Formation energy, density, mean nearest-neighbour distance and maximum zone-centre phonon frequency without LO shift of crystals of four elements

15 crystals of four elements, formation energy, density, mean nearest-neighbour distance and maximum zone-centre phonon frequency without LO shift. All values calculated with MACE-MPA-0 in MACE.

```
crystal     structure  formation energy (eV/atom)  density (g/cm³)  mean nearest-neighbour distance (Å)  max. phonon at Γ, no LO shift (cm⁻¹)
YTiAl2O6          R32                       -3.13             4.79                                1.938                                768.31
LaTiAl2O6       I-42m                       -3.09             5.45                                1.980                                765.80
La2ZrZnO6       Fm-3m                       -2.94             6.47                                2.200                                791.66
Sc2CdSi2O8      P-3c1                       -2.92             3.36                                1.745                               1042.83
Ba2NbSnO6        I4/m                       -2.60             6.51                                2.251                                410.03
Ba4BiPSe         I4mm                       -0.99             4.62                                3.130                                197.49
CaLiNiP2        I-4m2                       -0.85             3.64                                2.473                                460.10
Cd2Ag3BiO6       C2/m                       -0.83             7.09                                2.153                                521.41
Hf2Nb2MoC5       R-3m                       -0.60             9.93                                2.259                                675.40
Pb4Te2SeS        P2/m                       -0.48             7.74                                3.123                                150.21
Cu2ZnSnSe4      I-42m                       -0.40             5.44                                2.465                                210.69
Li4GaIn2Bi       R-3m                       -0.30             5.54                                2.879                                309.61
VIrRuGe          P4mm                       -0.26            12.50                                2.594                                211.57
HfSi3Ge2C2       P3m1                        0.03             5.95                                2.150                                771.53
Cu6B2C3O3        Pmm2                        0.07             5.43                                1.678                               1640.77
```

In most cases, the higher the maximum zone-centre phonon frequency without LO shift, the smaller the mean nearest-neighbour distance. La2ZrZnO6 and LaTiAl2O6 depart from this. The maximum zone-centre phonon frequency without LO shift of La2ZrZnO6 is higher (791.66 cm⁻¹ against 765.80 cm⁻¹), but its mean nearest-neighbour distance is larger (2.200 Å against 1.980 Å). Crystals that contain carbon (3 of them) average 1029.23 cm⁻¹ in maximum zone-centre phonon frequency without LO shift. The remaining crystals average 486.64 cm⁻¹.